The band gap, density and mean nearest-neighbour distance of crystals that contain silicon

None of the numbers in this table were measured. They are the band gap, density and mean nearest-neighbour distance of 8 crystals that contain silicon, computed with revPBE+D3(BJ) in VASP 6.6.1. The mean atomic mass was not computed in the calculations but derived from the formula.

```
crystal            band gap (eV)  density (g/cm³)  mean nearest-neighbour distance (Å)  mean atomic mass (u)
SiC (Pnnm)                   0.2             3.13                                 1.74                    20
Si2CO2 (I-4m2)               2.7             3.17                                 1.72                    20
SiGe3 (P3m1)                 0.3             4.62                                 2.42                    61
BaAlSiH (P3m1)               0.7             3.98                                 2.13                    48
SiGeO4 (Cmmm)                2.8             5.20                                 1.81                    27
SiGe3O8 (P3m1)               2.8             2.49                                 1.69                    31
SiC (zinc blende)            1.3             3.28                                 1.88                    20
SiO2 (P6_3/mmc)              5.6             1.93                                 1.61                    20
```

No crystal here exceeds SiGeO4 in density, which reaches 5.20 g/cm³, and none falls below SiO2, at 1.93 g/cm³. The density and the mean nearest-neighbour distance are broadly linked, in that crystals with a higher density mostly show a larger mean nearest-neighbour distance. One exception is SiGeO4. Its density of 5.20 g/cm³ is higher than the 3.98 g/cm³ of BaAlSiH, but its mean nearest-neighbour distance, at 1.81 Å, is smaller than that of BaAlSiH, at 2.13 Å.